Crystals of three elements: mean nearest-neighbour distance, elastic constant C11 and Poisson's ratio

The table below lists the mean nearest-neighbour distance, elastic constant C11 and Poisson's ratio of 15 crystals of three elements, calculated with PBEsol in VASP 6.6.1.

| crystal | mean nearest-neighbour distance (Å) | C11 (GPa) | Poisson's ratio |
|---|---|---|---|
| Cr3GaN (Pm-3m) | 2.045 | 514 | 0.296 |
| W3Mo2C5 (P-6m2) | 2.188 | 713 | 0.208 |
| TiTaCo6 (P-6m2) | 2.439 | 418 | 0.294 |
| SrSiAs2 (I-42d) | 2.542 | 115 | 0.319 |
| Li2ZnIr (F-43m) | 2.564 | 110 | 0.340 |
| MgAgP (P4/nmm) | 2.600 | 140 | 0.319 |
| AlRu2Mo (Heusler) | 2.622 | 359 | 0.339 |
| HgCdSe2 (R3m) | 2.646 | 77 | 0.373 |
| ZrTiSi (P-62m) | 2.649 | 266 | 0.249 |
| BaAg2S2 (P-3m1) | 2.714 | 101 | 0.354 |
| In4Sb3As (P-43m) | 2.731 | 64 | 0.305 |
| MgZnSn (half-Heusler) | 2.753 | 84 | 0.303 |
| Li6BiSb (R-3m) | 2.819 | 83 | 0.184 |
| Ba3SnO (Pm-3m) | 2.917 | 77 | 0.228 |
| CaMg2Sb2 (P-3m1) | 2.920 | 83 | 0.235 |

In the table, W3Mo2C5 has the highest elastic constant C11 and In4Sb3As the lowest, with values of 713 GPa and 64 GPa respectively. The table suggests that the mean nearest-neighbour distance generally runs against the elastic constant C11: crystals whose elastic constant C11 is higher mostly have a mean nearest-neighbour distance that is smaller. MgZnSn is one case that doesn't fit. Its elastic constant C11 of 84 GPa is higher than the 77 GPa of HgCdSe2. Its mean nearest-neighbour distance of 2.753 Å is larger than the 2.646 Å of HgCdSe2. A further exception appears when we compare CaMg2Sb2 with In4Sb3As. Although CaMg2Sb2 has a higher elastic constant C11 than In4Sb3As, 83 GPa as opposed to 64 GPa, its mean nearest-neighbour distance is larger, at 2.920 Å compared with 2.731 Å.